## Results for elemental crystals: volume per atom, elastic constant C44, Poisson's ratio and Young's modulus

The table covers 6 elemental crystals. Their volume per atom, elastic constant C44, Poisson's ratio and Young's modulus were obtained from calculations with PBE+D3 in CP2K.

```
crystal  structure  volume per atom (Å³)  C44 (GPa)  Poisson's ratio  Young's modulus (GPa)
In          I4/mmm                  26.7      10.54            0.436                     15
Sn          I4/mmm                  27.8      20.94            0.419                     23
As           Pm-3m                  20.2      27.91            0.279                    107
Te          P3_121                  33.4      38.79            0.226                     51
Se          P3_121                  25.7      26.57            0.204                     35
Ge         diamond                  23.7      53.96            0.193                    107
```

The Young's modulus follows the elastic constant C44 in most cases: a higher elastic constant C44, a higher Young's modulus. The trend does not hold for Te compared with As. With an elastic constant C44 of 38.79 GPa against 27.91 GPa, Te still has the lower Young's modulus, 51 GPa against 107 GPa.